This brief covers 6 niobium vacancies. Their defect formation energy and maximum atomic spin moment were calculated with r2SCAN, run in VASP 6.6.1.

```
crystal,crystal structure,defect,defect formation energy (eV),max. spin moment of an atom (μB)
Nb2FePtSn2,I-42d,"Nb vacancy, cell of 23 atoms",2.5,2.13
Li2TaNbO6,R3,"Nb vacancy, cell of 39 atoms",18.4,0.92
Nb2Co9W,R3m,"Nb vacancy (site 2 of 2), cell of 35 atoms",2.2,1.44
RbNbO3,Amm2,"Nb vacancy, cell of 29 atoms",13.5,0.34
KNbO3,Amm2,"Nb vacancy, cell of 29 atoms",14.2,0.33
NbFeSb,half-Heusler,"Nb vacancy, cell of 23 atoms",2.8,1.94
```

The defect formation energy of the Nb vacancy in Li2TaNbO6 is the highest in the table, at 18.4 eV, and that of the Nb vacancy in Nb2Co9W the lowest, at 2.2 eV. Where the maximum atomic spin moment is larger, the defect formation energy is mostly lower.

The Nb vacancy in Nb2FePtSn2 and the Nb vacancy in Nb2Co9W run against this: the Nb vacancy in Nb2FePtSn2 has the larger maximum atomic spin moment (2.13 μB against 1.44 μB), yet its defect formation energy is higher, 2.5 eV against 2.2 eV. Crystals that contain oxygen (3 in the table) average 15.4 eV in defect formation energy, and the rest 2.5 eV.

Energies are given for neutral defects, taking the pure elements as the source and sink of atoms.